We calculated density of states near the Fermi level, density and volume per atom for 7 crystals that contain cobalt. The method was r2SCAN and the program was the unnamed code. The results are collected in the table below.

| crystal | structure | DOS within 0.2 eV of the Fermi level (states/eV per atom) | density (g/cm³) | volume per atom (Å³) |
|---|---|---|---|---|
| AlCo | CsCl type | 0.34 | 6.34 | 11.25 |
| CoNiSi2 | P2_1 | 0.38 | 6.71 | 10.76 |
| LaCoSi | P4/nmm | 0.46 | 6.21 | 20.15 |
| LiAl2Co | Heusler | 0.53 | 4.05 | 12.27 |
| CoAs | NiAs type | 0.60 | 8.26 | 13.45 |
| Al3CoRh | P3m1 | 0.66 | 5.62 | 14.35 |
| Co7Ni2 | P-31m | 0.89 | 9.16 | 10.67 |

We find no clear trend connecting density and density of states near the Fermi level for these crystals. For the density of states near the Fermi level, the two ends of the range are Co7Ni2 and AlCo. Co7Ni2 sits at the top with 0.89 states/eV per atom, and AlCo sits at the bottom with 0.34 states/eV per atom.